The table lists 12 crystals of space group I-42d with their mean nearest-neighbour distance, density and formation energy. All values were calculated with SevenNet-0+D3(BJ) in SevenNet 0.13.0.

```
crystal	mean nearest-neighbour distance (Å)	density (g/cm³)	formation energy (eV/atom)
AuBS2	2.062	7.316	-0.25
Zn2SnO4	1.984	6.030	-1.49
GaCuTe2	2.570	6.013	-0.21
CuBSe2	2.149	5.800	-0.14
GaCuSe2	2.404	5.576	-0.45
CdGeAs2	2.503	5.493	-0.05
Zn2GeO4	1.835	5.144	-1.62
Zn2SiO4	1.743	4.562	-2.09
MgGeAs2	2.483	4.186	-0.25
CuBS2	2.010	4.184	-0.46
MgSiN2	1.837	3.167	-1.32
LiBS2	2.054	2.329	-0.93
```

- Here formation energy and mean nearest-neighbour distance mostly rise together. A higher formation energy usually comes with a larger mean nearest-neighbour distance.
- CuBSe2 and MgGeAs2 break the pattern. With -0.14 eV/atom against -0.25 eV/atom, CuBSe2 has the higher formation energy. Its mean nearest-neighbour distance of 2.149 Å is smaller than the 2.483 Å of MgGeAs2.
- Going down a group gives a clean trend here: Zn2SiO4 1.743 Å, Zn2GeO4 1.835 Å, Zn2SnO4 1.984 Å. The mean nearest-neighbour distance increases each time.